Band gap and mean nearest-neighbour distance of crystals that contain sulfur

This entry collects the band gap and mean nearest-neighbour distance of 13 crystals that contain sulfur. All values come from r2SCAN+D3(BJ) calculations run in VASP 6.6.1.

\begin{tabular}{lrrr}
\hline
crystal & structure & band gap (eV) & mean nearest-neighbour distance (Å) \\
\hline
Hf2Sn2Se5S3 & Cm & 0.98 & 2.61 \\
In2S3 & Cmc2\_1 & 1.76 & 2.48 \\
V2ReWS8 & Pmm2 & 0.00 & 2.35 \\
CuS & rock salt & 0.00 & 2.41 \\
Ti2SnS6 & P-31m & 0.33 & 2.45 \\
NbSn2SeS5 & P3m1 & 0.00 & 2.55 \\
Ga2SeS & C2/m & 1.68 & 2.36 \\
ZnGa2S4 & R-3m & 1.59 & 2.27 \\
In3Se2S & Cm & 0.97 & 2.59 \\
W2MoS6 & Cm & 1.09 & 2.40 \\
TaWMo2S8 & Imm2 & 0.00 & 2.41 \\
TaMoTe2S2 & P-6m2 & 0.00 & 2.60 \\
YTaSe3S3 & Pm & 0.00 & 2.43 \\
\hline
\end{tabular}

A near match in mean nearest-neighbour distance (2.35 Å for V2ReWS8, 2.36 Å for Ga2SeS) does not carry over to the band gap, which is 0.00 eV for V2ReWS8 and 1.68 eV for Ga2SeS. The mean nearest-neighbour distance and the band gap show no clear relation in this table.

Not all of the crystals listed here are necessarily accessible in practice, since calculations of this kind do not settle that question, and some exist only on paper.